## Computed formation energy and lattice parameter c of crystals of the NiAs type

Below are the formation energy and lattice parameter c of 13 crystals of the NiAs type, all calculated with LDA in VASP.

```
crystal  formation energy (eV/atom)  c (Å)
PbS                          -0.570   7.23
AuSn                         -0.210   5.50
BaS                          -2.150   7.61
LaI                          -1.467   9.35
GaP                          -0.022   6.02
SiC                           0.465   4.72
InN                           0.139   5.59
PdSb                         -0.468   5.53
BaGe                         -0.064   9.60
TiSe                         -1.249   6.70
BAs                           0.946   5.45
RuSi                         -0.402   5.88
NbP                          -1.033   6.69
```

Broadly speaking, a crystal with a larger lattice parameter c has a lower formation energy, but the pattern is not strict. Against this, BaGe has a larger lattice parameter c than NbP (9.60 Å against 6.69 Å), while its formation energy is higher: -0.064 eV/atom against -1.033 eV/atom. Of all the crystals here, BAs has the highest formation energy (0.946 eV/atom) and BaS the lowest (-2.150 eV/atom).